**Crystals that contain titanium: density of states near the Fermi level and formation energy**

The table below lists the density of states near the Fermi level and formation energy of 10 crystals that contain titanium, which we calculate with revTPSS in VASP. The formula fixes the mean atomic mass, so this column does not depend on the calculations.

```
crystal,structure,DOS within 0.2 eV of the Fermi level (states/eV per atom),mean atomic mass (u),formation energy (eV/atom)
HfTiCN,R3m,0.30,63,-1.47
TiTaCN,R3m,0.33,64,-1.20
Ti2TaSi2,P4/mbm,0.43,67,-0.85
Ti2TaVSi4,Pmmm,0.53,55,-0.52
Ti2NbVSi4,Pmmm,0.55,44,-0.55
Ti2SiGe,C2/m,0.57,49,-0.62
Ti2VMoSi4,Pmmm,0.62,44,-0.50
TiAl,P4/mmm,0.86,37,-0.43
TiRh,CsCl type,1.38,75,-0.71
Ti2Rh,I4/mcm,1.74,66,-0.40
```

Ti2Rh has the highest density of states near the Fermi level in the table, 1.74 states/eV per atom, and HfTiCN has the lowest, 0.30 states/eV per atom. The table shows a general tendency for the density of states near the Fermi level to increase along with the formation energy, although not in every case. Ti2TaVSi4 and TiRh go against this tendency: Ti2TaVSi4 has the higher formation energy (−0.52 eV/atom against −0.71 eV/atom), yet its density of states near the Fermi level is lower (0.53 states/eV per atom against 1.38 states/eV per atom).